**Crystals of space group I4/mmm: volume per atom and density**

The values in the table are not measured but calculated: volume per atom and density for 13 crystals of space group I4/mmm, obtained with PBE in VASP 6.6.1. Unlike the other columns, the mean atomic mass comes straight from the formula and not from the calculations.

```
crystal  volume per atom (Å³)  mean atomic mass (u)  density (g/cm³)
BaCa2                    49.3                    72              2.4
CsZn3                    32.1                    82              4.3
Mg2Te3O                  31.8                    75              3.9
CaSn2                    29.1                    92              5.3
Bi5O2                    25.2                   154             10.1
Sb2P3H                   22.7                    56              4.1
AgPd2                    19.5                   107              9.1
CaMg3S4                  19.4                    30              2.6
ScAl3                    17.9                    31              2.9
RbAl4H5                  17.4                    20              1.9
Zr2AlN3                  11.2                    42              6.2
MgB2                     10.6                    15              2.4
HfH8                      5.5                    21              6.3
```

As a rule, the volume per atom and the mean atomic mass rise together here, although the rule need not hold for every pair. A case that runs against it is BaCa2, whose volume per atom of 49.3 Å³ exceeds the 25.2 Å³ of Bi5O2, while its mean atomic mass of 72 u is lower than the value for Bi5O2, 154 u. The volume per atom ranges from 5.5 Å³ for HfH8 up to 49.3 Å³ for BaCa2.